The table lists gap between filled and empty levels and maximum atomic spin moment for 7 point defects in crystals that contain manganese, calculated with PBEsol+U in SIESTA. All structures were relaxed with PBEsol before these calculations.

| crystal | crystal structure | defect | gap between filled and empty levels (eV) | max. spin moment of an atom (μB) |
|---|---|---|---|---|
| Li2MnF6 | P4_2/mnm | F vacancy (site 2 of 2), cell of 35 atoms | 1.863 | 3.75 |
| MnMoO4 | P2/c | W-doped, cell of 24 atoms | 0.907 | 4.40 |
| MnP2O6 | P-31m | Cl-doped, cell of 27 atoms | 0.335 | 4.72 |
| MnH4Cl2O2 | C2/m | Al-doped, cell of 36 atoms | 0.243 | 4.42 |
| NaMnO2 | P-1 | Mn vacancy, cell of 31 atoms | 0.084 | 3.76 |
| MnWO4 | P2/c | Nb-doped, cell of 24 atoms | 0.000 | 4.46 |
| LiMnRhO4 | Imma | Mn vacancy, cell of 27 atoms | 0.000 | 3.11 |

In this set, gaps between filled and empty levels do not follow maximum atomic spin moments in any clear way.